# Calculated Drude plasma energy and density of crystals that contain aluminium

Below are 6 crystals that contain aluminium. For each, the Drude plasma energy and density were calculated. The calculations used RPBE in VASP.

| crystal | structure | Drude plasma energy (eV) | density (g/cm³) |
|---|---|---|---|
| AlIr | CsCl type | 4.35 | 13.074 |
| AlCo | CsCl type | 3.89 | 6.021 |
| AlRu | CsCl type | 7.59 | 7.725 |
| AlRh | CsCl type | 4.78 | 7.838 |
| Al2RhIr | P4/mmm | 4.41 | 10.475 |
| TiAl | P4/mmm | 4.75 | 3.747 |

The density and the Drude plasma energy are not clearly related here.